# Table of elastic constant C11, density and elastic constant C44 for crystals of space group I4/mmm that contain tin

This table holds calculated elastic constant C11, density and elastic constant C44 for 6 crystals of space group I4/mmm that contain tin, obtained with PBE in the unnamed code. The mean atomic mass was not a calculated result but followed from the formula.

```
crystal   C11 (GPa)  mean atomic mass (u)  density (g/cm³)  C44 (GPa)
CuAgSn         96.3                 96.71            8.437        6.3
YScSn          97.3                 84.19            5.237       32.8
SnPb6Se7       81.7                136.76            7.632       17.4
Sn             58.1                118.71            7.106       12.4
Y2InSn5        89.5                110.77            7.033       29.9
Ba3Sn2O7      198.5                 63.45            6.620       53.7
```

Where the elastic constant C44 was higher, the density was usually lower. A counterexample was SnPb6Se7 compared with Sn. Its elastic constant C44 of 17.4 GPa exceeded the 12.4 GPa of Sn, but its density of 7.632 g/cm³ was higher than the 7.106 g/cm³ of Sn.

Compared with measurements, PBE usually gives slightly larger volumes and therefore slightly lower densities.